# Calculated Fermi velocity, volume per atom, density of states near the Fermi level and lattice parameter c for crystals of the WC type

Each row of the table is one of 16 crystals of the WC type, and the columns give the Fermi velocity, volume per atom, density of states near the Fermi level and lattice parameter c. These numbers were not measured but calculated, with SCAN in VASP.

```
crystal  mean Fermi velocity (×10⁵ m/s)  volume per atom (Å³)  DOS within 0.2 eV of the Fermi level (states/eV per atom)  c (Å)
YTe                                 2.8                29.483                                                       1.29   4.04
WP                                  7.2                14.271                                                       0.35   3.18
NbCu                                5.3                15.010                                                       0.76   4.63
RhW                                 5.3                14.366                                                       0.78   4.40
CoW                                 4.0                13.015                                                       0.87   4.21
TaCu                                5.2                14.854                                                       0.59   4.57
AlAg                                9.9                16.188                                                       0.24   4.31
CuRh                                3.7                12.689                                                       0.98   4.26
GaN                                 5.2                 9.887                                                       0.19   2.65
MoC                                 5.8                10.317                                                       0.20   2.82
MoP                                 6.6                14.304                                                       0.36   3.18
RuW                                 5.5                14.303                                                       0.71   4.40
LuTe                                3.9                27.018                                                       0.96   3.94
NbC                                 3.7                11.745                                                       0.80   2.88
WN                                  7.4                10.122                                                       0.49   2.89
TiAl                                3.9                16.535                                                       0.78   4.58
```

Comparing any two crystals in the table, the one with the higher Fermi velocity will usually have the lower density of states near the Fermi level. This is a general pattern rather than a rule without exceptions. We can see an exception when we compare WN with GaN. WN has the higher Fermi velocity (7.4 ×10⁵ m/s against 5.2 ×10⁵ m/s), and yet its density of states near the Fermi level of 0.49 states/eV per atom is higher than the 0.19 states/eV per atom of GaN. It is instructive to compare NbCu with GaN. Their Fermi velocity is almost the same (5.3 ×10⁵ m/s and 5.2 ×10⁵ m/s), yet the density of states near the Fermi level is 0.76 states/eV per atom for NbCu and 0.19 states/eV per atom for GaN.